## Screening of crystals of space group Immm that contain nitrogen by volume per atom and lattice parameter b

Here are 14 crystals of space group Immm that contain nitrogen with their volume per atom and lattice parameter b. Every value was computed with PET-MAD-S 1.6, and the runs were done in UPET.

| crystal | volume per atom (Å³) | b (Å) |
|---|---|---|
| Y2InN3 | 13.99 | 4.865 |
| Sc2Al2InN5 | 10.46 | 4.440 |
| Zr4Hf3N7 | 11.94 | 4.566 |
| Hf2TiN3 | 11.00 | 4.455 |
| YSc4N5 | 11.97 | 4.586 |
| Hf3Ti4N7 | 10.53 | 4.382 |
| Zr2NbN3 | 11.73 | 4.543 |
| Sc3Al2N5 | 10.10 | 4.394 |
| ZrNb2N3 | 11.32 | 4.441 |
| ZrNb4N5 | 11.11 | 4.409 |
| Ga2InN3 | 10.49 | 4.421 |
| Sc2InB2N5 | 10.07 | 4.562 |
| ScTi2N3 | 10.08 | 4.327 |
| Zr4HfN5 | 12.06 | 4.584 |

Among these crystals, Y2InN3 has the largest lattice parameter b, at 4.865 Å, while ScTi2N3 has the smallest lattice parameter b, at 4.327 Å. Sorting the table by volume per atom shows that the lattice parameter b mostly increases along with it, in the sense that a larger volume per atom tends to go with a larger lattice parameter b.

Not every crystal fits, though. ZrNb4N5 has a volume per atom of 11.11 Å³ against 10.07 Å³ for Sc2InB2N5, but its lattice parameter b, at 4.409 Å, is smaller than the 4.562 Å of Sc2InB2N5. Of all the crystals, 3 contain titanium. Their mean lattice parameter b is 4.388 Å, against 4.528 Å for the remaining ones.